We run SevenNet 0.13.0 with SevenNet-l3i5 on 9 crystals that contain platinum and report their calculated elastic constant C12 and elastic constant C33 in the table.

```json
[
  {"crystal": "BaPt2Se3", "structure": "P4_12_12", "C12 (GPa)": 50.51, "C33 (GPa)": 57},
  {"crystal": "CdPtPb", "structure": "P4/nmm", "C12 (GPa)": 67.61, "C33 (GPa)": 93},
  {"crystal": "Fe7Pd6Pt", "structure": "P4/mmm", "C12 (GPa)": 83.66, "C33 (GPa)": 272},
  {"crystal": "AlAgPtIr", "structure": "P4mm", "C12 (GPa)": 120.34, "C33 (GPa)": 195},
  {"crystal": "Co2NiPtSi8", "structure": "R3m", "C12 (GPa)": 130.55, "C33 (GPa)": 210},
  {"crystal": "Mn3CoNiPt", "structure": "P4mm", "C12 (GPa)": 140.35, "C33 (GPa)": 151},
  {"crystal": "Cu6PtRh", "structure": "P-6m2", "C12 (GPa)": 163.28, "C33 (GPa)": 273},
  {"crystal": "AlCuPt2", "structure": "I-4m2", "C12 (GPa)": 201.09, "C33 (GPa)": 228},
  {"crystal": "CoPt", "structure": "WC type", "C12 (GPa)": 225.29, "C33 (GPa)": 350}
]
```

- At 225.29 GPa, the elastic constant C12 of CoPt exceeds that of every other crystal here, and at 50.51 GPa, the elastic constant C12 of BaPt2Se3 falls below all the rest.
- Crystals with a higher elastic constant C12 mostly have a higher elastic constant C33 as well.
- An exception is Mn3CoNiPt, whose elastic constant C12 of 140.35 GPa is higher than that of Fe7Pd6Pt (83.66 GPa), while its elastic constant C33, 151 GPa, is lower than that of Fe7Pd6Pt, 272 GPa.
- Splitting the table, we find a mean elastic constant C12 of 165.40 GPa for the 3 crystals that contain cobalt and of 114.42 GPa for all others.